Crystals that contain silver: band gaps

Table entries give the band gaps for 7 crystals that contain silver. These values come from rMGGAC calculations carried out in VASP. The structures were not relaxed at the level used here. They were relaxed beforehand with r2SCAN. The mean atomic mass is determined by the formula and does not depend on the calculations.

```
crystal   structure  band gap (eV)  mean atomic mass (u)
YAgS2          P3m1            2.7                    65
Mg2AgSb     Heusler            0.0                    70
Ca2AgSb     Heusler            0.0                    77
YAgSe2         P3m1            2.4                    89
In3Ni2Ag       Cmmm            0.0                    95
YAgTe2         P3m1            1.6                   113
Ba2AgSb     Heusler            0.4                   126
```

No clear trend connects the band gap with the mean atomic mass here. The band gap decreases at every step of the series YAgS2 2.7 eV, YAgSe2 2.4 eV, YAgTe2 1.6 eV.